For 13 crystals of four elements, we calculated the minimum direct gap and effective electron mass with PW91 as implemented in GPAW. The calculations used structures that had previously been relaxed with PBEsol.

\begin{tabular}{lrrr}
\hline
crystal & structure & minimum direct gap (eV) & electron mass (mₑ) \\
\hline
AlGaIn2S6 & P-6m2 & 0.41 & 0.10 \\
CaZnCd2O4 & Amm2 & 0.61 & 0.16 \\
Zn3PbTe2Se2 & Cm & 1.28 & 0.19 \\
Mg3Zn5SeS7 & P3m1 & 1.78 & 0.20 \\
HfGe2SnO8 & I-4 & 2.50 & 0.29 \\
Mg2SiGeN4 & P2\_1 & 3.68 & 0.31 \\
ZrHfPb2O6 & P4mm & 2.46 & 0.32 \\
Li2BiSbO6 & R3 & 1.98 & 0.46 \\
SnPbB2O6 & R-3 & 3.91 & 0.52 \\
AlGaCu2O4 & P-3m1 & 2.16 & 0.54 \\
BaSrZr2O6 & Pmm2 & 3.57 & 0.59 \\
SrCaTi2O6 & P4mm & 2.48 & 0.61 \\
SiPbB2O6 & R-3 & 4.78 & 1.38 \\
\hline
\end{tabular}

In most cases, the crystals with the larger effective electron mass also have the larger minimum direct gap. A departure from this pattern appears for AlGaCu2O4 and Mg2SiGeN4. The effective electron mass is larger for AlGaCu2O4 (0.54 mₑ) than for Mg2SiGeN4 (0.31 mₑ), yet the minimum direct gap is smaller for AlGaCu2O4 (2.16 eV) than for Mg2SiGeN4 (3.68 eV).